# Outward shift of the neighbours, maximum shift of a host atom and defect formation energy for a set of point defects in crystals that contain molybdenum

This section collects outward shift of the neighbours, maximum shift of a host atom and defect formation energy for 6 point defects in crystals that contain molybdenum. The values are results of r2SCAN+D3(BJ) calculations carried out with GPAW.

```
crystal    crystal structure                                             defect  mean outward shift of neighbours (Å)  max. shift of a host atom (Å)  defect formation energy (eV)
TaReMo2S8               Pmm2  Ta-on-Mo antisite (site 2 of 2), cell of 24 atoms                                   0.0                          0.028                        -0.616
WMoSe2S2                P3m1         Se vacancy (site 3 of 4), cell of 35 atoms                                   0.0                          0.049                         2.925
NbMoSe4                P-6m2        Se vacancy (next to 3 Mo), cell of 23 atoms                                   0.0                          0.065                         3.499
NbMo3Se8                Pmm2         Mo vacancy (site 3 of 3), cell of 23 atoms                                   0.0                          0.054                         5.601
WMo3Se2S6                 Cm         Mo vacancy (site 1 of 3), cell of 23 atoms                                   0.0                          0.463                         6.036
W3MoS8                  Pmm2    S-on-W antisite (site 1 of 3), cell of 24 atoms                                   0.0                          0.067                         6.193
```

There is a general tendency for the maximum shift of a host atom to be larger in crystals whose defect formation energy is higher. Not every pair follows the rule. For the Mo vacancy in NbMo3Se8 the defect formation energy is 5.601 eV and for the Se vacancy in NbMoSe4 it is 3.499 eV, yet the maximum shift of a host atom of the Mo vacancy in NbMo3Se8 (0.054 Å) is smaller than that of the Se vacancy in NbMoSe4 (0.065 Å). If the table is split into the 3 crystals that contain tungsten and the remainder, the mean maximum shift of a host atom is 0.193 Å in the first group and 0.049 Å in the second. Defect energies here refer to neutral defects and to exchange of atoms with the pure elements.